### The density of states near the Fermi level, maximum atomic spin moment and work function of films that contain aluminium, as calculated

For 11 films that contain aluminium, I calculated the density of states near the Fermi level, maximum atomic spin moment and work function with PBEsol in the unnamed plane-wave code, and the results are in the table below.

```
crystal           crystal structure                     film  DOS within 0.2 eV of the Fermi level (states/eV per atom)  max. spin moment of an atom (μB)  work function (eV)
AlIn2Fe4(001)                     –  10 Å, In at the surface                                                       0.74                               2.3                3.99
TaAlCo2(110)                Heusler                    6.2 Å                                                       0.81                               0.0                4.60
Al5FeCu4(010)                  C2/m                    4.0 Å                                                       0.57                               1.8                4.60
AlGaFe3(10-11)                 R-3m                   16.7 Å                                                       0.75                               2.2                4.38
Ti2Al3Co3(11-20)                R3m                    4.1 Å                                                       1.08                               1.8                3.94
AlFe(110)                 CsCl type                    8.3 Å                                                       0.94                               1.9                4.63
MnAlCo2(110)                      –  10 Å, Al at the surface                                                       0.89                               3.0                4.81
AlFeCo(010)                       –   8 Å, Al at the surface                                                       0.79                               2.3                4.59
Al5Co4Pt(110)                P4/mmm                    4.0 Å                                                       1.13                               1.1                4.78
Al2Co3Cu3(10-10)               R-3m                    5.8 Å                                                       0.93                               1.5                4.53
MnAl(101)                    P4/mmm                    8.5 Å                                                       0.79                               2.7                4.71
```

Between the work function and the density of states near the Fermi level there is no clear connection in these results. Take MnAlCo2(110) and Al5Co4Pt(110). Their work function is almost equal (4.81 eV against 4.78 eV), while their density of states near the Fermi level differs clearly (0.89 states/eV per atom against 1.13 states/eV per atom).